## Calculated band gaps of crystals of space group P3m1

For 12 crystals of space group P3m1, the band gaps were calculated in VASP 6.6.1 with HSE06. The results are tabulated here. The crystal structures were relaxed beforehand with PBE+D3(BJ). The mean atomic mass is not a calculated result. It follows from the formula.

| crystal | band gap (eV) | mean atomic mass (u) |
|---|---|---|
| AuBiSe2 | 0.000 | 140.97 |
| In8Te3Se3S2 | 0.725 | 100.15 |
| GeSn3SeS7 | 0.856 | 61.01 |
| ZrHf2Se2S4 | 1.111 | 81.60 |
| W2Mo2Se5S3 | 1.117 | 87.55 |
| Al3B3PN5 | 1.760 | 17.87 |
| HfSnS4 | 1.864 | 70.91 |
| Ga2SeS | 2.021 | 62.62 |
| ZrPI | 2.080 | 83.03 |
| ScInO3 | 2.433 | 41.55 |
| ScGaO3 | 3.323 | 32.54 |
| ScAlO3 | 5.255 | 23.99 |

Where the mean atomic mass is higher, the band gap is usually smaller. ZrPI runs against this: its mean atomic mass is higher than that of GeSn3SeS7 (83.03 u against 61.01 u), yet its band gap is larger (2.080 eV against 0.856 eV). The largest band gap belongs to ScAlO3, at 5.255 eV. The smallest band gap belongs to AuBiSe2, at 0.000 eV.